# Computed values of maximum shift of a host atom, defect formation energy and outward shift of the neighbours for iridium vacancies in crystals that contain oxygen

The table lists the maximum shift of a host atom, defect formation energy and outward shift of the neighbours of 8 iridium vacancies in crystals that contain oxygen, all calculated with MACE-MPA-0 in MACE.

```
crystal   crystal structure                                      defect  max. shift of a host atom (Å)  defect formation energy (eV)  mean outward shift of neighbours (Å)
IrO2                 rutile                Ir vacancy, cell of 23 atoms                            0.1                         -0.01                                   0.1
Ba2IrO4              I4/mmm                Ir vacancy, cell of 34 atoms                            0.3                          0.29                                   0.2
TiIrO4                 Cmmm                Ir vacancy, cell of 23 atoms                            0.3                          2.11                                   0.2
TiIr3O8                P2/m  Ir vacancy (site 1 of 2), cell of 23 atoms                            0.2                          2.32                                   0.1
IrRuO4              P-42_1m                Ir vacancy, cell of 23 atoms                            0.2                          2.46                                   0.2
RhIr3O8                P2/m  Ir vacancy (site 1 of 2), cell of 23 atoms                            0.2                          3.34                                   0.1
Ir2Pb2O7              Fd-3m                Ir vacancy, cell of 43 atoms                            0.3                          3.44                                   0.3
RhIrO4                 Cmmm                Ir vacancy, cell of 23 atoms                            0.2                          4.15                                   0.1
```

No clear relation between the maximum shift of a host atom and the defect formation energy was seen in this table. Of the crystals in the table, the Ir vacancy in RhIrO4 had the highest defect formation energy, at 4.15 eV, and the Ir vacancy in IrO2 the lowest, at -0.01 eV. The defects carried no charge. Their energies referred to exchange of atoms with the pure elements.